**Films with (11-20) faces, minimum direct gap, ionisation energy and electron affinity**

Computed with LDA (SIESTA 5.4.2): minimum direct gap, ionisation energy and electron affinity for 12 films with (11-20) faces. The structures were relaxed with PBEsol beforehand.

```
crystal,crystal structure,film,minimum direct gap (eV),ionisation energy (eV),electron affinity (eV)
MgGeO3(11-20),R-3,7.4 Å,2.546,7.23,4.715
Cs4CuRhC4(11-20),P-3m1,11.2 Å,0.977,1.87,0.897
MgZnCd2O4(11-20),P3m1,5.1 Å,1.169,5.68,4.515
AlGaPN(11-20),R3m,6.9 Å,0.655,4.89,4.260
Al2SbAs(11-20),R3m,4.2 Å,1.822,5.42,3.726
MgGaInO4(11-20),R3m,6.7 Å,1.816,6.31,4.534
In2AsP(11-20),R3m,6.3 Å,0.776,5.16,4.695
MgCdSe2(11-20),P3m1,8.5 Å,2.104,6.29,4.187
GaIn2AsP2(11-20),P3m1,6.2 Å,0.671,5.30,4.843
InGaZnO4(11-20),R3m,8.3 Å,1.571,6.37,4.912
TaNbAg2O6(11-20),R-3,8.2 Å,1.647,6.29,4.642
AlInTeC(11-20),R3m,3.9 Å,1.514,5.13,3.792
```

A higher ionisation energy usually goes with a larger minimum direct gap. InGaZnO4(11-20) and Al2SbAs(11-20) go against this: InGaZnO4(11-20) has the higher ionisation energy (6.37 eV vs 5.42 eV), yet its minimum direct gap is smaller (1.571 eV vs 1.822 eV). The 5 crystals that contain oxygen have a mean ionisation energy of 6.38 eV, the others 4.87 eV.